**Change in volume per atom and distance to the site's neighbours of point defects in crystals that contain oxygen**

The values below are calculated, not measured. They give the change in volume per atom and distance to the site's neighbours of 8 point defects in crystals that contain oxygen, from PET-OMat-S runs in UPET.

| crystal | crystal structure | defect | change in volume (%) | mean distance to neighbours (Å) |
|---|---|---|---|---|
| Rh2WO6 | P4_2/mnm | Cr-doped, cell of 36 atoms | -1.1 | 1.9996 |
| ScAlO3 | R3c | Ge-doped, cell of 40 atoms | 0.4 | 1.9368 |
| ZrSiO4 | C2 | 25% Ga | 4.5 | 1.8566 |
| Ba6Bi3O2 | I4/mmm | Mo-doped, cell of 33 atoms | 1.0 | 3.8415 |
| Zn3CdO4 | Amm2 | 16.7% Cu | -0.4 | 2.0344 |
| GaInO3 | R3 | 12.5% Zn | -2.2 | 1.9451 |
| Al2O3 | C2/m | Er-doped, cell of 60 atoms | 2.2 | 2.0508 |
| MgZn3O4 | Pmm2 | N-doped, cell of 32 atoms | 0.2 | 1.9718 |

The change in volume per atom ranges from -2.2 % for GaInO3 with 12.5% Zn to 4.5 % for ZrSiO4 with 25% Ga. The change in volume per atom does not follow the distance to the site's neighbours in any clear way here.